Worked example: electron affinity, band gap and ionisation energy of single layers

Below you will find 11 single layers, together with their electron affinity, band gap and ionisation energy. These numbers were calculated using VASP 6.6.1 and HSE06. Before these calculations, the crystal structures were relaxed with a different method, LDA.

```
crystal,electron affinity (eV),band gap (eV),ionisation energy (eV)
PbBr2,3.8,3.672,7.450
Ge4SeS3,2.9,1.667,4.600
CrClO,4.0,3.428,7.405
Cd2SeS,4.1,1.303,5.401
ZrO2,2.6,6.369,8.928
PbIBr,3.7,3.209,6.871
HfS2,4.9,1.981,6.857
TiS2,5.4,0.468,5.907
ZrS2,5.0,1.886,6.889
ZnO,2.7,2.251,4.910
PbI2,3.4,3.280,6.683
```

The ionisation energy ranges from 4.600 eV for Ge4SeS3 up to 8.928 eV for ZrO2. The ionisation energy and the band gap tend to rise together in this table, although not without exception. Compare ZrS2 with PbI2. Although ZrS2 has the higher ionisation energy of the two (6.889 eV and 6.683 eV), its band gap of 1.886 eV is smaller than the 3.280 eV of PbI2. The mean ionisation energy is 5.931 eV for the 5 crystals that contain sulfur, and 7.041 eV for those that do not.